Computed density of states near the Fermi level, mean nearest-neighbour distance and layer spacing for sheets that contain indium

We calculated the density of states near the Fermi level, mean nearest-neighbour distance and layer spacing of 7 sheets that contain indium with PBE+D3(BJ), using GPAW 26.7.0, and collected the results in the table.

```
crystal,form,DOS within 0.2 eV of the Fermi level (states/eV per atom),mean nearest-neighbour distance (Å),layer spacing (Å)
In2Te3,"parallel, Te over In",0.523,2.927,9.73
GaIn2Te4,2 layers,0.487,2.778,14.30
YInCl2,"turned 180°, Cl over Cl",0.982,2.744,9.55
GaIn2Se4,2 layers,0.446,2.584,13.28
GaInSe3,3 layers,0.081,2.514,9.55
GaIn2S4,2 layers,0.423,2.459,12.62
InPN2,2 layers,0.206,1.811,7.24
```

The density of states near the Fermi level ranges from 0.081 states/eV per atom for GaInSe3 up to 0.982 states/eV per atom for YInCl2. As a rule, the larger the mean nearest-neighbour distance, the higher the density of states near the Fermi level, though not without exceptions.

YInCl2 and In2Te3 break the rule: In2Te3 has a larger mean nearest-neighbour distance (2.927 Å against 2.744 Å) and still a lower density of states near the Fermi level (0.523 states/eV per atom against 0.982 states/eV per atom). GaIn2Te4 and YInCl2 have nearly the same mean nearest-neighbour distance (2.778 Å and 2.744 Å), but their density of states near the Fermi level differs clearly: 0.487 states/eV per atom against 0.982 states/eV per atom.